Density of states near the Fermi level and surface energy for a set of films that contain palladium

For 16 films that contain palladium, the density of states near the Fermi level and surface energy were calculated with LDA using VASP 6.6.1. The results are collected in the following table.

```
crystal         crystal structure    film  DOS within 0.2 eV of the Fermi level (states/eV per atom)  surface energy (J/m²)
Pd3Ir(10-10)                P-3m1   7.0 Å                                                       1.71                    2.1
NiPd(11-20)                  R-3m   7.9 Å                                                       1.75                    2.3
CoPdO2(11-20)                R-3m   5.6 Å                                                       0.70                    2.0
Ni5Pd2(100)                  C2/m  12.5 Å                                                       1.78                    2.4
NiPdSiGe(010)              Pmn2_1  11.1 Å                                                       0.45                    1.7
PdSb(10-10)             NiAs type  10.5 Å                                                       0.62                    1.0
PdS2(010)                    Pbca   8.4 Å                                                       0.34                    0.8
NiPdSi2(010)               P2_1/m  10.1 Å                                                       0.36                    1.9
Co3Pd4(100)                  C2/m   5.2 Å                                                       1.27                    2.2
PdPTe(010)                     Cm   9.1 Å                                                       0.45                    0.8
HgPd(110)                  P4/mmm   8.5 Å                                                       0.36                    1.2
CoHgPd2O4(100)               C2/m  11.8 Å                                                       0.54                    2.0
NiPdGe2(010)               Pmc2_1  11.9 Å                                                       0.45                    1.8
InPd3(111)             Cu3Au type   9.1 Å                                                       0.79                    1.5
Pd2Ge(10-10)                P-62m  11.5 Å                                                       0.28                    1.7
LaPd2Sb2(100)              P4/nmm   9.2 Å                                                       0.52                    1.0
```

In most cases, a crystal with a higher surface energy also has a higher density of states near the Fermi level. NiPdSi2(010) and PdSb(10-10) run against this tendency. NiPdSi2(010) has the higher surface energy of the two (1.9 J/m² against 1.0 J/m²), yet its density of states near the Fermi level is lower (0.36 states/eV per atom against 0.62 states/eV per atom). The 5 crystals that contain nickel have a mean surface energy of 2.0 J/m², the remaining ones a mean of 1.5 J/m².